This table holds calculated densities of states near the Fermi level for 7 crystals of space group Amm2, obtained with PBE in FLEUR. The structures had been relaxed beforehand with PBEsol. The mean atomic mass came from the formula, not from the calculations.

```
crystal	mean atomic mass (u)	DOS within 0.2 eV of the Fermi level (states/eV per atom)
Ti2In3Au3	128.89	0.650
PdPtGe	124.71	0.240
Hf3TiN2	101.89	0.434
HfTaSi4	78.63	0.440
Ti3Ga4Mo3	71.03	0.423
ZrTaSi4	64.09	0.444
BaSrRu2O6	52.31	0.590
```

No clear relation between mean atomic mass and density of states near the Fermi level showed up in this table.